For 6 films with (101) faces that contain arsenic, I calculated the density of states near the Fermi level, net spin moment per atom, work function and mean nearest-neighbour distance with PBE in VASP. The results are in the table below.

<table>
<tr><th>crystal</th><th>crystal structure</th><th>film</th><th>DOS within 0.2 eV of the Fermi level (states/eV per atom)</th><th>net moment per atom (μB)</th><th>work function (eV)</th><th>mean nearest-neighbour distance (Å)</th></tr>
<tr><td>BaCr2As2(101)</td><td>I4/mmm</td><td>11.8 Å</td><td>0.685</td><td>1.12</td><td>3.944</td><td>2.6234</td></tr>
<tr><td>KFe2As2(101)</td><td>I4/mmm</td><td>3.6 Å</td><td>0.646</td><td>0.86</td><td>4.250</td><td>2.5411</td></tr>
<tr><td>SrFe2As2(101)</td><td>I4/mmm</td><td>7.5 Å</td><td>0.792</td><td>0.66</td><td>3.983</td><td>2.5040</td></tr>
<tr><td>BaCo2As2(101)</td><td>I4/mmm</td><td>3.8 Å</td><td>0.777</td><td>0.40</td><td>4.136</td><td>2.4738</td></tr>
<tr><td>CaCo2As2(101)</td><td>I4/mmm</td><td>7.5 Å</td><td>0.623</td><td>0.00</td><td>4.434</td><td>2.4039</td></tr>
<tr><td>CaFe2AsP(101)</td><td>–</td><td>7 Å, As at the surface</td><td>0.808</td><td>0.33</td><td>4.587</td><td>2.3575</td></tr>
</table>

The mean nearest-neighbour distance and the net spin moment per atom tend to rise together: crystals with a larger mean nearest-neighbour distance mostly show a larger net spin moment per atom. An exception can be seen in CaCo2As2(101), whose mean nearest-neighbour distance (2.4039 Å) is larger than that of CaFe2AsP(101) (2.3575 Å), while its net spin moment per atom (0.00 μB) is smaller than that of CaFe2AsP(101) (0.33 μB). The largest mean nearest-neighbour distance belongs to BaCr2As2(101) (2.6234 Å), and the smallest mean nearest-neighbour distance to CaFe2AsP(101) (2.3575 Å).